Crystals of three elements: minimum direct gaps

Calculations with PBE0@PBE in GPAW gave the minimum direct gaps of 15 crystals of three elements. The table shows the results. A separate relaxation with PBE gave the crystal structures used here. The column for mean atomic mass does not come from the calculations. It is taken from the formula.

```json
[
  {"crystal": "Na2MoO4", "structure": "spinel", "mean atomic mass (u)": 29, "minimum direct gap (eV)": 6.94},
  {"crystal": "NbAlO4", "structure": "P-4m2", "mean atomic mass (u)": 31, "minimum direct gap (eV)": 4.90},
  {"crystal": "Al8AsP7", "structure": "Pmm2", "mean atomic mass (u)": 32, "minimum direct gap (eV)": 2.91},
  {"crystal": "YAlO3", "structure": "P6_3/mmc", "mean atomic mass (u)": 33, "minimum direct gap (eV)": 6.30},
  {"crystal": "NaYO2", "structure": "R-3m", "mean atomic mass (u)": 36, "minimum direct gap (eV)": 6.60},
  {"crystal": "B3SbP2", "structure": "Cc", "mean atomic mass (u)": 36, "minimum direct gap (eV)": 2.63},
  {"crystal": "ZnGeN2", "structure": "P2_1/c", "mean atomic mass (u)": 42, "minimum direct gap (eV)": 3.47},
  {"crystal": "K3BrCl2", "structure": "P-3m1", "mean atomic mass (u)": 45, "minimum direct gap (eV)": 6.65},
  {"crystal": "TaNbO5", "structure": "C2/m", "mean atomic mass (u)": 51, "minimum direct gap (eV)": 4.53},
  {"crystal": "Ga4AsP3", "structure": "P-43m", "mean atomic mass (u)": 56, "minimum direct gap (eV)": 2.58},
  {"crystal": "LaClO", "structure": "P4/nmm", "mean atomic mass (u)": 63, "minimum direct gap (eV)": 7.13},
  {"crystal": "Sr2SeO", "structure": "R-3m", "mean atomic mass (u)": 68, "minimum direct gap (eV)": 3.87},
  {"crystal": "GePbCl4", "structure": "R-3m", "mean atomic mass (u)": 70, "minimum direct gap (eV)": 4.92},
  {"crystal": "Cd3Se2S", "structure": "Cmc2_1", "mean atomic mass (u)": 88, "minimum direct gap (eV)": 2.13},
  {"crystal": "CsSrI3", "structure": "P1", "mean atomic mass (u)": 120, "minimum direct gap (eV)": 5.54}
]
```

The mean atomic mass and the minimum direct gap show no clear relation in this table. The 3 crystals that contain phosphorus have a mean minimum direct gap of 2.71 eV. The others have a mean of 5.25 eV. In this table, the minimum direct gap of LaClO is the largest, at 7.13 eV. That of Cd3Se2S is the smallest, at 2.13 eV.